VASP 6.6.1 was used with PBE for all entries. The table holds substitution energy and distance to the site's neighbours. It covers 9 zinc-doped crystals that contain phosphorus.

| crystal | crystal structure | defect | substitution energy (eV) | mean distance to neighbours (Å) |
|---|---|---|---|---|
| In2BAs2P | I-4m2 | Zn-doped, cell of 30 atoms | -2.4 | 2.582 |
| InBP2 | R3m | Zn-doped, cell of 28 atoms | -1.0 | 2.321 |
| AlInB2P4 | R3m | Zn-doped, cell of 32 atoms | -0.5 | 2.331 |
| AlGa2PN2 | Cm | Zn-doped, cell of 24 atoms | 0.4 | 2.181 |
| GaIn2As2P | Imm2 | Zn-doped, cell of 30 atoms | 0.4 | 2.476 |
| AlInP2 | R3m | Zn-doped, cell of 28 atoms | 0.5 | 2.380 |
| Ga2BP3 | Pm | Zn-doped, cell of 24 atoms | 0.7 | 2.305 |
| GaAlP2 | P-4m2 | Zn-doped, cell of 32 atoms | 1.4 | 2.374 |
| AlP | zinc blende | Zn-doped, cell of 54 atoms | 1.6 | 2.388 |

The top value of the substitution energy belongs to Zn-doped AlP: 1.6 eV. The bottom value belongs to Zn-doped In2BAs2P: -2.4 eV. There is no clear trend between the substitution energy and the distance to the site's neighbours. High and low values are mixed. Averages help here. The 4 crystals that contain boron reach a mean substitution energy of -0.8 eV. The rest give a mean of 0.9 eV. Two conventions apply. The defects are neutral. Atoms are exchanged with the pure elements.